# Calculated Fermi velocities for crystals with the rock-salt structure

For 9 crystals with the rock-salt structure the calculated Fermi velocities are given below. The calculations used PBE and were run in FLEUR MaX-R8.1. All structures had first been relaxed using r2SCAN. Unlike the other columns, the mean atomic mass is taken from the formula rather than calculated.

```json
[
  {"crystal": "HfN", "mean atomic mass (u)": 96.25, "mean Fermi velocity (×10⁵ m/s)": 10.925},
  {"crystal": "HgTe", "mean atomic mass (u)": 164.09, "mean Fermi velocity (×10⁵ m/s)": 7.887},
  {"crystal": "TlSe", "mean atomic mass (u)": 141.68, "mean Fermi velocity (×10⁵ m/s)": 7.715},
  {"crystal": "ZnTe", "mean atomic mass (u)": 96.49, "mean Fermi velocity (×10⁵ m/s)": 6.389},
  {"crystal": "ZrC", "mean atomic mass (u)": 51.62, "mean Fermi velocity (×10⁵ m/s)": 5.618},
  {"crystal": "CdTe", "mean atomic mass (u)": 120.00, "mean Fermi velocity (×10⁵ m/s)": 5.407},
  {"crystal": "ZnSe", "mean atomic mass (u)": 72.18, "mean Fermi velocity (×10⁵ m/s)": 4.838},
  {"crystal": "MnO", "mean atomic mass (u)": 35.47, "mean Fermi velocity (×10⁵ m/s)": 3.405},
  {"crystal": "CoO", "mean atomic mass (u)": 37.47, "mean Fermi velocity (×10⁵ m/s)": 1.124}
]
```

On the whole, the mean atomic mass rises with the Fermi velocity: where the Fermi velocity is higher, the mean atomic mass is mostly higher too. HfN and TlSe go against this tendency. HfN has the higher Fermi velocity (10.925 ×10⁵ m/s against 7.715 ×10⁵ m/s), yet its mean atomic mass is lower (96.25 u against 141.68 u). Down the group the Fermi velocity neither rises nor falls all the way: ZnTe 6.389 ×10⁵ m/s, CdTe 5.407 ×10⁵ m/s, HgTe 7.887 ×10⁵ m/s. The highest Fermi velocity in the table belongs to HfN (10.925 ×10⁵ m/s), the lowest to CoO (1.124 ×10⁵ m/s).